Calculated density of states near the Fermi level and work function of films that contain silicon

This table holds calculated density of states near the Fermi level and work function for 16 films that contain silicon. The method is LDA, and the program is CP2K. Structural relaxation used a different method, PBEsol.

```
crystal,crystal structure,film,DOS within 0.2 eV of the Fermi level (states/eV per atom),work function (eV)
Co2NiSi6(100),I4/mmm,5.6 Å,0.4,4.95
CoNi2Si6(110),Immm,12.3 Å,0.2,5.01
Mn2CdSi(110),P4/mmm,5.8 Å,0.9,4.46
NiSi2(111),fluorite,18.7 Å,0.3,4.62
TiVSi2(010),Cmmm,4.2 Å,0.8,4.21
TiMoSi2(010),P-6m2,8.8 Å,0.8,3.96
ZrSi(100),Pnma,10.4 Å,0.5,3.00
CoNiSiGe(010),P2_1/m,9.8 Å,0.5,4.63
MoSi2(001),I4/mmm,15.7 Å,0.3,4.68
Si9C(100),Imm2,5.5 Å,0.2,4.48
Si2C(11-20),P3m1,9.6 Å,0.2,4.55
ZrTiSi4(010),Amm2,5.4 Å,0.8,4.65
Ti2VSi3(010),Amm2,3.7 Å,1.2,4.72
Ni2SiGe(110),Pmm2,4.5 Å,0.4,4.88
LaMn2Si2(101),I4/mmm,7.4 Å,0.8,4.61
VCoSi(010),Pnma,5.3 Å,1.5,4.97
```

The density of states near the Fermi level does not follow the work function in any clear way. With almost equal work functions, 4.68 eV and 4.72 eV, MoSi2(001) and Ti2VSi3(010) still differ clearly in density of states near the Fermi level: 0.3 states/eV per atom against 1.2 states/eV per atom.